We used VASP 6.6.1 with PBE to calculate the band gap, volume per atom and effective electron mass of 13 crystals that contain oxygen. The table shows the values.

```json
[
  {"crystal": "HfO2", "structure": "P2_1/c", "band gap (eV)": 4.00, "volume per atom (Å³)": 11.7, "electron mass (mₑ)": 1.45},
  {"crystal": "CaMoO4", "structure": "I4_1/amd", "band gap (eV)": 3.74, "volume per atom (Å³)": 15.4, "electron mass (mₑ)": 1.23},
  {"crystal": "NaLaZr2O6", "structure": "I-42m", "band gap (eV)": 3.67, "volume per atom (Å³)": 13.8, "electron mass (mₑ)": 1.23},
  {"crystal": "Mg7CdO8", "structure": "P2/m", "band gap (eV)": 2.96, "volume per atom (Å³)": 10.1, "electron mass (mₑ)": 0.34},
  {"crystal": "Cs2Na2SiO4", "structure": "P-1", "band gap (eV)": 2.92, "volume per atom (Å³)": 19.1, "electron mass (mₑ)": 0.42},
  {"crystal": "YAlO3", "structure": "P3m1", "band gap (eV)": 2.60, "volume per atom (Å³)": 12.6, "electron mass (mₑ)": 0.39},
  {"crystal": "LaGa2BiO6", "structure": "R32", "band gap (eV)": 2.38, "volume per atom (Å³)": 12.1, "electron mass (mₑ)": 0.41},
  {"crystal": "AlIn5WO12", "structure": "P1", "band gap (eV)": 2.07, "volume per atom (Å³)": 12.3, "electron mass (mₑ)": 0.27},
  {"crystal": "Li2SnTeO6", "structure": "R3", "band gap (eV)": 1.77, "volume per atom (Å³)": 10.8, "electron mass (mₑ)": 0.48},
  {"crystal": "ZnIn2SiO6", "structure": "R-3", "band gap (eV)": 1.57, "volume per atom (Å³)": 10.8, "electron mass (mₑ)": 0.21},
  {"crystal": "Ti2Ge3SnO9", "structure": "P4/mmm", "band gap (eV)": 1.40, "volume per atom (Å³)": 12.3, "electron mass (mₑ)": 0.30},
  {"crystal": "GeSnO4", "structure": "Pnc2", "band gap (eV)": 1.01, "volume per atom (Å³)": 11.0, "electron mass (mₑ)": 0.16},
  {"crystal": "WTeO6", "structure": "I4/m", "band gap (eV)": 0.99, "volume per atom (Å³)": 13.5, "electron mass (mₑ)": 0.32}
]
```

The band gap ranges from 0.99 eV for WTeO6 to 4.00 eV for HfO2. The band gap and the effective electron mass tend to rise together.

Mg7CdO8 and Li2SnTeO6 go against this tendency. The band gap of Mg7CdO8 is larger (2.96 eV against 1.77 eV), yet its effective electron mass is smaller (0.34 mₑ against 0.48 mₑ). The 3 crystals that contain tin have a mean band gap of 1.39 eV. The others have a mean of 2.69 eV.

Compared with measurement, PBE usually gives slightly larger volumes. As a result, the densities come out slightly too low. These calculations do not show whether all of these crystals can be made. Some exist only on paper.